Tellurium-doped crystals: distance to the site's neighbours and change in volume per atom

This section reports calculated values of the distance to the site's neighbours and change in volume per atom for 12 tellurium-doped crystals. All calculations were carried out in MACE at the MACE-MPA-0+D3(BJ) level.

\begin{tabular}{lrrrr}
\hline
crystal & crystal structure & defect & mean distance to neighbours (Å) & change in volume (\%) \\
\hline
Ga3P3H2 & R3m & Te-doped, cell of 32 atoms & 2.616 & 4.387 \\
ZrO2 & P4\_2/nmc & Te-doped, cell of 24 atoms & 2.071 & 3.495 \\
HgS & P3\_221 & Te-doped, cell of 24 atoms & 2.673 & 3.019 \\
ZrHfSeS3 & P3m1 & Te-doped, cell of 24 atoms & 2.898 & 2.432 \\
CdHgI2Br2 & P-4m2 & Te-doped, cell of 24 atoms & 2.774 & 1.926 \\
Sn3SeS5 & P3m1 & Te-doped, cell of 36 atoms & 2.855 & 1.796 \\
Ga2InAsP2 & I-4m2 & Te-doped, cell of 30 atoms & 2.679 & 1.614 \\
As5P & Aem2 & Te-doped, cell of 36 atoms & 2.705 & 1.438 \\
ZrSe2 & CdI2 type & Te-doped, cell of 27 atoms & 2.900 & 1.425 \\
InSe & P6\_3/mmc & Te-doped, cell of 32 atoms & 2.814 & 1.009 \\
Cs3RbI2Br2 & R-3m & Te-doped, cell of 32 atoms & 3.756 & 0.753 \\
CdI2 & P6\_3mc & Te-doped, cell of 24 atoms & 2.867 & 0.724 \\
\hline
\end{tabular}

Of all crystals listed, Te-doped Ga3P3H2 shows the largest change in volume per atom (4.387 %). At the other end of the range stands Te-doped CdI2, with 0.724 %. In general, the change in volume per atom is smaller where the distance to the site's neighbours is larger. A counterexample is provided by Te-doped ZrHfSeS3 and Te-doped As5P. The former has the larger distance to the site's neighbours, 2.898 Å as opposed to 2.705 Å, but the larger change in volume per atom, 2.432 % as opposed to 1.438 %. Although the distance to the site's neighbours of Te-doped ZrHfSeS3 (2.898 Å) is close to that of Te-doped CdI2 (2.867 Å), the two differ clearly in change in volume per atom, with 2.432 % against 0.724 %.